For 11 point defects in crystals that contain tungsten I give here the substitution energy, change in volume per atom and distance to the site's neighbours. The values come from my own calculations with PET-OMat-S, run in UPET.

| crystal | crystal structure | defect | substitution energy (eV) | change in volume (%) | mean distance to neighbours (Å) |
|---|---|---|---|---|---|
| WSiC2 | P6_3mc | N-doped, cell of 32 atoms | -1.597 | -0.564 | 2.01 |
| W3Si5Ge | Fmm2 | V-doped, cell of 27 atoms | -0.419 | -0.523 | 2.61 |
| TaWSi2C4 | P3m1 | P-doped, cell of 32 atoms | -0.289 | 2.873 | 2.29 |
| W2C | P-31m | Mo-doped, cell of 27 atoms | -0.269 | -0.062 | 2.12 |
| W4MoSi10 | Fmmm | Re-doped, cell of 45 atoms | -0.088 | -0.269 | 2.63 |
| ZrHfWMo3 | R3m | Fe-doped, cell of 24 atoms | 0.149 | -1.391 | 2.63 |
| Nb4WMo3 | P4/mmm | Ta-doped, cell of 32 atoms | 0.207 | 0.474 | 2.84 |
| Ir3W | P6_3/mmc | Co-doped, cell of 24 atoms | 0.415 | -0.965 | 2.72 |
| Zr4WC5 | R-3m | Ta-doped, cell of 40 atoms | 0.481 | -0.487 | 2.26 |
| YTaW4 | F-43m | Mo-doped, cell of 24 atoms | 0.923 | -0.437 | 3.20 |
| TaWMo3P5 | P3m1 | As-doped, cell of 40 atoms | 0.948 | 0.564 | 2.56 |

Sorting the crystals by change in volume per atom brings no clear order into their substitution energy.

The defects are neutral, and their energies are for atoms exchanged with the pure elements.